Crystals of space group R-3m that contain copper, calculated degree of spin polarisation near the Fermi level and formation energy

We calculated degree of spin polarisation near the Fermi level and formation energy for 10 crystals of space group R-3m that contain copper with PBEsol, using Quantum ESPRESSO 7.5. The table gives the results.

| crystal | degree of spin polarisation (%) | formation energy (eV/atom) |
|---|---|---|
| CoCu2Ag | 57.1 | 0.2142 |
| Co3Cu4 | 64.1 | 0.1311 |
| CoCu4Pt | 61.6 | 0.5587 |
| CoCu4 | 45.7 | 0.0644 |
| Co2Cu2Ag | 43.3 | 0.1726 |
| CoCu5 | 66.2 | 0.5954 |
| MgCuO2 | 99.5 | -1.5273 |
| CoCu3 | 52.1 | 0.0797 |
| Ni2Cu3 | 54.9 | 0.0129 |
| CoCu4Ru | 66.1 | 0.8653 |

The formation energy ranges from -1.5273 eV/atom for MgCuO2 to 0.8653 eV/atom for CoCu4Ru. The degree of spin polarisation near the Fermi level and the formation energy show no clear relation in this table.